Each row gives one of 15 crystals of space group Fm-3m that contain chlorine. The columns hold the lattice parameter a and density, as calculated with PBE in SIESTA.

```
crystal      a (Å)  density (g/cm³)
LaCl3        7.164             4.43
ZrTaCl6      9.805             3.42
ZrVCl6       9.814             2.49
LiScAg2Cl6   9.828             3.36
K2TiCl6      9.836             2.36
ZrNbCl6      9.843             2.76
K2MoCl6      9.861             2.68
K2TaCl6      9.903             3.23
Na2LiScCl6   9.970             2.08
K2TeCl6     10.187             2.63
K2ScAuCl6   10.459             3.09
K2InAuCl6   10.571             3.39
K2YAuCl6    10.738             3.09
K2AuSbCl6   10.762             3.25
Cs2NaLaCl6  11.118             3.10
```

LaCl3 has the highest density in the table, at 4.43 g/cm³. Na2LiScCl6 has the lowest, at 2.08 g/cm³. No clear link between density and lattice parameter a appears here.